**Computed work function and density of states near the Fermi level of films with (010) faces**

The work function and density of states near the Fermi level shown here for 13 films with (010) faces come from PBE calculations run in GPAW 26.7.0.

```
crystal           crystal structure                     film  work function (eV)  DOS within 0.2 eV of the Fermi level (states/eV per atom)
Li3Ge2B3C13(010)                  –  12 Å, Ge at the surface                3.44                                                      0.060
Si3Sn3S2O10(010)                  –   10 Å, S at the surface                5.50                                                      0.087
CoCuAg(010)                  P2_1/m                    5.4 Å                4.20                                                      0.869
NbVP2(010)                     Imm2                    4.9 Å                4.58                                                      0.972
MoSi2C3(010)                   Imm2                    9.7 Å                5.21                                                      0.359
ScNbSi4(010)                   Amm2                    3.6 Å                4.32                                                      0.540
TiAl6Mo(010)                   C2/m                    3.8 Å                4.23                                                      1.111
MnCoP(010)                     Pnma                    3.4 Å                4.50                                                      0.908
Ta2Se2O3(010)                     –  13 Å, Se at the surface                4.23                                                      0.393
TiVSi4(010)                    Amm2                    8.7 Å                4.43                                                      0.591
Zr2SiC(010)                       –    8 Å, C at the surface                2.94                                                      0.394
TaW(010)                       Cmmm                    9.2 Å                4.76                                                      0.831
GeSn(010)                      Fmmm                    5.5 Å                4.02                                                      0.462
```

In these data, density of states near the Fermi level and work function do not appear to be related in any clear way. Of the crystals in the table, 3 contain carbon. Their mean work function is 3.86 eV, while the remaining ones average 4.48 eV. With almost equal density of states near the Fermi level (0.393 states/eV per atom for Ta2Se2O3(010), 0.394 states/eV per atom for Zr2SiC(010)), the two still differ clearly in work function: 4.23 eV and 2.94 eV. Work function ranges from 2.94 eV for Zr2SiC(010) to 5.50 eV for Si3Sn3S2O10(010).